Calculations with PBEsol in VASP provided the degree of spin polarisation near the Fermi level and formation energy for the 11 crystals that contain chromium in the following table.

| crystal | degree of spin polarisation (%) | formation energy (eV/atom) |
|---|---|---|
| Zr2CrN (P6_3/mmc) | 0.7 | -0.68 |
| Cr3S4 (C2/m) | 2.8 | -0.69 |
| CrSe (wurtzite) | 100.0 | -0.01 |
| LaCrPO (P4/nmm) | 11.7 | -1.92 |
| CrW2MoN4 (Cm) | 16.5 | -0.50 |
| TiCr3O6 (R3) | 99.7 | -2.27 |
| CrW2CN2 (Imm2) | 31.3 | -0.14 |
| Y2Cr2S3O3 (P-4m2) | 92.2 | -1.80 |
| HfTi3CrN5 (I4mm) | 12.9 | -1.66 |
| Sc2CrN2O2 (P-6m2) | 22.1 | -1.97 |
| Cr4CN3 (Pmmm) | 34.3 | -0.36 |

Among these crystals, the highest formation energy belongs to CrSe, at -0.01 eV/atom, and the lowest to TiCr3O6, at -2.27 eV/atom. The formation energy and the degree of spin polarisation near the Fermi level show no clear relation in this table.